## Substitution energy, distance to the site's neighbours and change in volume per atom of molybdenum-doped crystals that contain oxygen

The substitution energy, distance to the site's neighbours and change in volume per atom shown below were computed for 16 molybdenum-doped crystals that contain oxygen using PBEsol in VASP.

```
crystal,crystal structure,defect,substitution energy (eV),mean distance to neighbours (Å),change in volume (%)
LaAlO3,R-3c,"Mo-doped, cell of 40 atoms",5.124,2.04,2.73
CdAs2O6,P-31m,"Mo-doped, cell of 27 atoms",-1.519,1.95,2.12
Sr3V2O8,R-3m,"Mo-doped, cell of 26 atoms",3.118,1.81,2.05
HfWO4,Cmmm,"Mo-doped, cell of 24 atoms",-0.755,2.09,0.60
In2O3,Ia-3,"Mo-doped, cell of 40 atoms",0.680,2.06,-0.07
TaBO4,I4_1/amd,"Mo-doped, cell of 36 atoms",4.245,2.05,-0.09
SnO2,P4_2/mnm,"Mo-doped, cell of 24 atoms",0.084,2.01,-0.17
Ba2ZnWO6,Fm-3m,"Mo-doped, cell of 40 atoms",0.874,1.92,-0.19
YTaO4,C2/c,"Mo-doped, cell of 24 atoms",3.646,1.88,-0.20
GaIn3O6,R3,"Mo-doped, cell of 40 atoms",0.904,2.08,-0.25
CaZrTa2O8,C2,"Mo-doped, cell of 24 atoms",3.535,1.88,-0.27
Li2TaSbO6,R3,"Mo-doped, cell of 40 atoms",3.905,1.96,-0.36
LiTa2AgO6,R3,"Mo-doped, cell of 40 atoms",3.744,1.95,-0.44
NbCuO3,R-3c,"Mo-doped, cell of 40 atoms",2.690,1.96,-0.51
LiNbO2,P6_3/mmc,"Mo-doped, cell of 32 atoms",3.023,2.12,-0.52
In3BiO6,R3,"Mo-doped, cell of 30 atoms",0.895,2.09,-1.00
```

The largest change in volume per atom in the table belongs to Mo-doped LaAlO3 (2.73 %), and the smallest to Mo-doped In3BiO6 (−1.00 %). There is no evident connection here between the change in volume per atom and the distance to the site's neighbours.

Each defect is treated as neutral, and its energy is defined relative to the pure elements, with which atoms are exchanged.